**Calculated minimum direct gaps of crystals that contain zinc**

PBE0@PBE calculations performed in GPAW 26.7.0 provide the minimum direct gaps of the 11 crystals that contain zinc collected here. The calculations were performed on structures relaxed beforehand with PBE. The mean atomic mass listed in the table is obtained from the formula and does not depend on the calculations.

```
crystal      structure  mean atomic mass (u)  minimum direct gap (eV)
Zn3P2             Ia-3                 51.62                    1.721
ZnCd3Te2Se2       Cmm2                101.97                    1.919
Li2ZnCdP2          R3m                 42.27                    2.264
MgZnPbS3          Imm2                 65.51                    2.982
MgZn3O4           P3m1                 35.56                    3.558
ZnSnF6              Pm                 37.26                    4.789
Li3Zn2SbO6        C2/m                 30.78                    5.155
MgZnO2            R-3m                 30.42                    5.255
Mg3Zn2O5          Immm                 28.37                    5.269
MgZnW2O8            P2                 48.78                    5.599
ZnSiN2          Pna2_1                 30.37                    5.647
```

A larger minimum direct gap is, for most entries, accompanied by a lower mean atomic mass. This does not apply to every pair. MgZnW2O8 has a larger minimum direct gap than MgZn3O4 (5.599 eV and 3.558 eV) and nevertheless a higher mean atomic mass (48.78 u and 35.56 u). No crystal in the table exceeds the minimum direct gap of ZnSiN2 (5.647 eV), and none falls below that of Zn3P2 (1.721 eV).